## Linear thermal expansion coefficient at 300 K, density, transverse speed of sound and Grüneisen parameter in a set of crystals of space group P6_3/mmc that contain phosphorus

All 6 crystals of space group P6_3/mmc that contain phosphorus in the table were run with PET-OMAD-S in UPET, and the columns give linear thermal expansion coefficient at 300 K, density, transverse speed of sound and Grüneisen parameter.

```
crystal  linear thermal expansion at 300 K (×10⁻⁶/K)  density (g/cm³)  transverse speed of sound (km/s)  Grüneisen parameter at 300 K
SrAgP                                          18.40              5.6                               2.7                           1.8
BaLiP                                          19.86              3.9                               2.7                           1.5
Li3P                                           21.96              1.5                               4.8                           1.1
KZnP                                           18.12              3.2                               2.9                           1.1
SrLiP                                          13.55              3.2                               3.3                           1.0
SrCuP                                           9.92              5.0                               3.1                           1.0
```

Li3P has the largest linear thermal expansion coefficient at 300 K here (21.96 ×10⁻⁶/K), and SrCuP the smallest (9.92 ×10⁻⁶/K). In general, a larger linear thermal expansion coefficient at 300 K comes with a larger Grüneisen parameter in this table. Not every crystal follows the trend. For Li3P the linear thermal expansion coefficient at 300 K is 21.96 ×10⁻⁶/K, larger than the 18.40 ×10⁻⁶/K of SrAgP, and still its Grüneisen parameter (1.1) is smaller than that of SrAgP (1.8). The 3 crystals that contain strontium have a mean linear thermal expansion coefficient at 300 K of 13.96 ×10⁻⁶/K, the others one of 19.98 ×10⁻⁶/K.